**Table: maximum shift of a host atom and outward shift of the neighbours of point defects in crystals that contain silicon**

Below are 18 point defects in crystals that contain silicon with their maximum shift of a host atom and outward shift of the neighbours. All values were calculated with r2SCAN in VASP 6.6.1.

| crystal | crystal structure | defect | max. shift of a host atom (Å) | mean outward shift of neighbours (Å) |
|---|---|---|---|---|
| MoSi4C5 | P3m1 | C vacancy (site 4 of 5), cell of 39 atoms | 0.653 | 0.204 |
| Si2GeC | R3m | Si vacancy (4-fold site), cell of 27 atoms | 0.431 | 0.179 |
| Ca2Si | Pnma | Ca vacancy (3-fold site), cell of 23 atoms | 0.271 | 0.169 |
| NbSi3C4 | R3m | Nb-on-Si antisite (site 1 of 3), cell of 32 atoms | 0.191 | 0.130 |
| NbSiC2 | R3m | C vacancy (next to 3 Nb and 1 Si), cell of 27 atoms | 0.477 | 0.019 |
| LaIrSi3 | I4mm | Ir-on-Si antisite (5-fold site), cell of 25 atoms | 0.046 | −0.008 |
| HfPdSi | Pnma | Pd-on-Hf antisite, cell of 24 atoms | 0.081 | −0.017 |
| NaAlSi | P4/nmm | Al-on-Si antisite, cell of 24 atoms | 0.085 | −0.018 |
| PdPtSi | I-4m2 | Si vacancy, cell of 23 atoms | 0.080 | −0.027 |
| Mg4SiSnO8 | F-43m | Si-on-Mg antisite, cell of 28 atoms | 0.243 | −0.035 |
| LaFeSi | P4/nmm | Fe vacancy, cell of 23 atoms | 0.092 | −0.042 |
| HfSi2 | Cmcm | Si vacancy (next to 6 Hf and 2 Si), cell of 29 atoms | 0.307 | −0.053 |
| TiMoSi4 | P2/c | Ti vacancy, cell of 23 atoms | 0.190 | −0.055 |
| Hf3Si3P8 | C2 | P-on-Si antisite (4-fold site), cell of 28 atoms | 0.105 | −0.071 |
| PdRuSi4 | R-3m | Ru vacancy, cell of 23 atoms | 1.406 | −0.183 |
| Si5Ge3 | Amm2 | Ge vacancy (site 1 of 2), cell of 31 atoms | 0.263 | −0.226 |
| Si3C | P3m1 | C vacancy (site 2 of 2), cell of 31 atoms | 1.386 | −0.277 |
| Si6Ge5Sn | P3m1 | Si vacancy (site 4 of 6), cell of 35 atoms | 2.033 | −0.543 |

Comparing outward shift of the neighbours with maximum shift of a host atom across these crystals, I find no recognisable pattern.